Table of minimum direct gaps for crystals that contain zinc

The table holds calculated minimum direct gaps. It covers 7 crystals that contain zinc. The method is PBE, and the program is GPAW 26.7.0. The input structures had been relaxed with PBEsol. Mean atomic masses were not calculated by the method. They are taken from the formula. The data do not establish that all of these crystals can be made. A number of them have only been calculated.

<table>
<tr><th>crystal</th><th>structure</th><th>minimum direct gap (eV)</th><th>mean atomic mass (u)</th></tr>
<tr><td>Zn2SiGeN4</td><td>P2_1</td><td>2.7</td><td>36</td></tr>
<tr><td>MgZnSeS</td><td>R3m</td><td>2.0</td><td>50</td></tr>
<tr><td>Rb3ZnCl5</td><td>I4/mcm</td><td>4.4</td><td>55</td></tr>
<tr><td>Zn2CdS3</td><td>P3m1</td><td>1.5</td><td>57</td></tr>
<tr><td>Zn2SeS</td><td>R3m</td><td>1.5</td><td>60</td></tr>
<tr><td>MgZn2Se3</td><td>P3m1</td><td>1.5</td><td>65</td></tr>
<tr><td>ZnHgSnSe2S2</td><td>C2</td><td>0.9</td><td>87</td></tr>
</table>

The minimum direct gap ranges from 0.9 eV for ZnHgSnSe2S2 to 4.4 eV for Rb3ZnCl5. Where the mean atomic mass is higher, the minimum direct gap is usually smaller. Rb3ZnCl5 and Zn2SiGeN4 run against this tendency. The mean atomic mass of Rb3ZnCl5 is higher, at 55 u against 36 u. Yet its minimum direct gap is larger, at 4.4 eV against 2.7 eV.